# Table of crystals of space group P3m1 with their computed minimum direct gaps

For 10 crystals of space group P3m1 we calculated the minimum direct gaps with LDA in Quantum ESPRESSO, and the table collects the results. The mean atomic mass is not a calculated result. It follows directly from the formula.

| crystal | mean atomic mass (u) | minimum direct gap (eV) |
|---|---|---|
| GaAlSb2 | 85.1 | 0.2 |
| Zn2BeTeSe2 | 70.9 | 1.3 |
| CdZnS2 | 60.5 | 1.3 |
| Mg3ZnO4 | 25.3 | 2.2 |
| Al2GaAs3 | 58.1 | 1.1 |
| Si3SnC4 | 31.4 | 2.6 |
| Cd3Te2Se | 111.9 | 0.2 |
| ScGaIn4N6 | 54.8 | 0.5 |
| ScAlN2 | 25.0 | 3.3 |
| AlGaInAs3 | 72.7 | 0.2 |

- If we split the table, the 4 crystals that contain gallium average 0.5 eV in minimum direct gap, and the others average 1.8 eV.
- In general, a higher mean atomic mass comes with a smaller minimum direct gap in this table, with some exceptions.
- One pair that breaks the pattern is Zn2BeTeSe2 and ScGaIn4N6. The mean atomic mass of Zn2BeTeSe2 is 70.9 u and that of ScGaIn4N6 is 54.8 u, yet the minimum direct gap of Zn2BeTeSe2, 1.3 eV, is larger than the 0.5 eV of ScGaIn4N6.